Mean nearest-neighbour distance, longitudinal speed of sound and elastic constant C44 in a set of crystals that contain arsenic

SevenNet was used with SevenNet-l3i5+D3(BJ) for all entries. The table holds mean nearest-neighbour distance, longitudinal speed of sound and elastic constant C44. It covers 10 crystals that contain arsenic.

| crystal | mean nearest-neighbour distance (Å) | longitudinal speed of sound (km/s) | C44 (GPa) |
|---|---|---|---|
| CaMg2As2 (P-3m1) | 2.7116 | 5.363 | 38.5 |
| ScPdAs (half-Heusler) | 2.6497 | 4.790 | 28.1 |
| InAs (wurtzite) | 2.6421 | 3.847 | 18.7 |
| Ga3In4As7 (R3m) | 2.5366 | 4.078 | 21.8 |
| Al4SbAs3 (P3m1) | 2.4866 | 5.063 | 22.7 |
| Al2In3As3P2 (R3m) | 2.4693 | 4.766 | 25.9 |
| GaAlAs2 (P3m1) | 2.4531 | 4.824 | 22.5 |
| Al4GaAsP4 (I-4) | 2.3635 | 6.872 | 54.6 |
| BAs (zinc blende) | 2.0666 | 6.304 | 69.8 |
| As2O3 (Fd-3m) | 1.8317 | 2.471 | 11.1 |

The top value of the longitudinal speed of sound belongs to Al4GaAsP4: 6.872 km/s. The bottom value belongs to As2O3: 2.471 km/s. A higher elastic constant C44 mostly goes with a higher longitudinal speed of sound. The link is not strict. ScPdAs and Al4SbAs3 break this trend. ScPdAs has the higher elastic constant C44 of the two, 28.1 GPa against 22.7 GPa. Yet its longitudinal speed of sound is lower: 4.790 km/s against 5.063 km/s. Al2In3As3P2 and GaAlAs2 likewise go against the tendency. The elastic constant C44 of Al2In3As3P2 is 25.9 GPa, and that of GaAlAs2 is 22.5 GPa. The higher elastic constant C44 belongs to Al2In3As3P2. Even so, Al2In3As3P2 has the lower longitudinal speed of sound. Its value is 4.766 km/s, compared with 4.824 km/s for GaAlAs2.